Using VASP with PBE, we computed the volume per atom, minimum optical phonon frequency and bulk modulus of 7 crystals that contain iodine. The results are listed in the table.

```
crystal,structure,volume per atom (Å³),min. optical phonon at Γ (cm⁻¹),bulk modulus (GPa)
BaI2,fluorite,48.36,71,19.15
Na2CaIN,P4/mmm,23.40,62,32.21
ScSnSe2I,I-4m2,34.18,27,36.94
Na3LiI4,P-43m,42.48,26,11.57
NaLaAsI,P4/mmm,31.64,21,38.35
Li4PbSe2I2,P4/mmm,28.31,14,23.25
CsHgIBr2,P4/mmm,39.47,14,20.97
```

The volume per atom ranged from 23.40 Å³ for Na2CaIN to 48.36 Å³ for BaI2. When the crystals were compared, those with a higher bulk modulus mostly had a smaller volume per atom. This did not hold for ScSnSe2I and Li4PbSe2I2. The bulk modulus of ScSnSe2I was higher, 36.94 GPa against 23.25 GPa, yet its volume per atom was larger, 34.18 Å³ against 28.31 Å³.